**Calculated lattice parameter c, density and volume per atom of crystals of space group P6_3/mcm that contain silicon**

I calculated the lattice parameter c, density and volume per atom for 7 crystals of space group P6_3/mcm that contain silicon with SevenNet-l3i5, using SevenNet, and list the results below.

```
crystal   c (Å)  density (g/cm³)  volume per atom (Å³)
Ti5Si3    5.135            4.333                 15.50
La5Si3    6.670            5.450                 29.66
Zr5Si3    5.571            5.774                 19.43
Nb5Si3    5.302            6.910                 16.48
Zr5SiSn3  5.905            7.216                 21.49
Hf5Si3    5.508           10.923                 18.56
Ta5Si3    5.282           12.667                 16.21
```

Every crystal holds the same rank in lattice parameter c as in volume per atom. In the series Ti5Si3 15.50 Å³, Zr5Si3 19.43 Å³, Hf5Si3 18.56 Å³, the volume per atom goes up at some steps and down at others.